Calculated ionisation energy, electron affinity and band gap for films that contain indium

Using the unnamed code with r2SCAN+D3(BJ), we computed the ionisation energy, electron affinity and band gap of 6 films that contain indium. The table gives the values. All calculations started from structures that had been relaxed with r2SCAN.

```
crystal	crystal structure	film	ionisation energy (eV)	electron affinity (eV)	band gap (eV)
AlGaIn2Sb4(010)	Cm	6.8 Å	4.893	4.519	0.4
GaIn5N6(10-10)	P31m	5.2 Å	5.133	4.654	0.5
In5Sb2P3(100)	Imm2	6.5 Å	5.186	4.408	0.8
In5P3N2(11-20)	R3m	7.8 Å	5.381	4.498	0.9
Ga3InSb2As2(11-20)	P3m1	10.7 Å	4.895	4.006	0.9
In3AsP2(11-20)	P3m1	4.3 Å	5.513	3.494	2.0
```

In3AsP2(11-20) came out with the highest ionisation energy, 5.513 eV, while AlGaIn2Sb4(010) had the lowest ionisation energy, 4.893 eV. Crystals with a higher ionisation energy mostly had a larger band gap as well, though not in every case.

The trend did not hold for In5Sb2P3(100) and Ga3InSb2As2(11-20): In5Sb2P3(100) had the higher ionisation energy (5.186 eV, against 4.895 eV for Ga3InSb2As2(11-20)), but its band gap, 0.8 eV, was smaller than that of Ga3InSb2As2(11-20), 0.9 eV. The 3 crystals that contain gallium had a mean ionisation energy of 4.974 eV, the others one of 5.360 eV.